Gap between filled and empty levels and maximum atomic spin moment calculated for oxygen vacancies in crystals that contain oxygen

The table lists the gap between filled and empty levels and maximum atomic spin moment of 6 oxygen vacancies in crystals that contain oxygen, as calculated with PBEsol in VASP.

\begin{tabular}{lrrrr}
\hline
crystal & crystal structure & defect & gap between filled and empty levels (eV) & max. spin moment of an atom (μB) \\
\hline
V2CrAuO7 & C2 & O vacancy (next to 1 Au, 1 Cr and 1 V), cell of 32 atoms & 0.5 & 2.575 \\
KMnO2 & Pnma & O vacancy (5-fold site), cell of 31 atoms & 0.3 & 3.345 \\
CaFeP2O7 & P-1 & O vacancy (site 7 of 7), cell of 43 atoms & 0.2 & 3.618 \\
Li2MgMn3O8 & R-3m & O vacancy (next to 1 Li and 3 Mn), cell of 27 atoms & 0.0 & 2.779 \\
K6MnO4 & P6\_3mc & O vacancy (8-fold site), cell of 43 atoms & 0.0 & 4.072 \\
BaSr4O5 & Immm & O vacancy (site 3 of 3), cell of 29 atoms & 0.0 & 0.003 \\
\hline
\end{tabular}

The maximum atomic spin moment and the gap between filled and empty levels do not appear to be related in any clear way here.